## Lattice parameter a and c-axis lattice thermal conductivity at 300 K of crystals of space group P3m1

This table contains 13 crystals of space group P3m1. Their lattice parameter a and c-axis lattice thermal conductivity at 300 K were computed with r2SCAN in VASP 6.6.1.

| crystal | a (Å) | c-axis lattice thermal conductivity at 300 K (W/(m K)) |
|---|---|---|
| AlGa2SbAs2 | 4.12 | 24 |
| CaMg2AsP | 4.29 | 5 |
| GaAlN2 | 3.15 | 136 |
| Al3Ga3AsP5 | 3.88 | 32 |
| MgZn2O3 | 3.23 | 29 |
| Zn2CdTeSe2 | 4.19 | 4 |
| BaMg2AsP | 4.42 | 5 |
| MgZn2TeSe2 | 4.17 | 8 |
| AlGa2As2P | 3.96 | 30 |
| HgCdTe2 | 4.64 | 1 |
| SrMg2AsP | 4.35 | 6 |
| GaB2SbAs2 | 3.71 | 35 |
| AlGa2Sb2P | 4.19 | 19 |

Crystals with a higher c-axis lattice thermal conductivity at 300 K tend to have a smaller lattice parameter a. One departure is seen for SrMg2AsP, whose c-axis lattice thermal conductivity at 300 K of 6 W/(m K) is higher than the 4 W/(m K) of Zn2CdTeSe2, while its lattice parameter a of 4.35 Å is larger than the 4.19 Å of Zn2CdTeSe2. Likewise, Al3Ga3AsP5 is found to have a higher c-axis lattice thermal conductivity at 300 K than MgZn2O3, 32 W/(m K) as opposed to 29 W/(m K), while its lattice parameter a is nevertheless larger, with 3.88 Å for Al3Ga3AsP5 and 3.23 Å for MgZn2O3. Crystals that contain gallium, 6 in number, average 46 W/(m K) in c-axis lattice thermal conductivity at 300 K, while the remaining crystals average 8 W/(m K). No steady trend in the c-axis lattice thermal conductivity at 300 K is seen along the series CaMg2AsP 5 W/(m K), SrMg2AsP 6 W/(m K), BaMg2AsP 5 W/(m K), in which a single element moves down its group. Among the crystals listed, GaAlN2 has the highest c-axis lattice thermal conductivity at 300 K, at 136 W/(m K), and HgCdTe2 the lowest, at 1 W/(m K).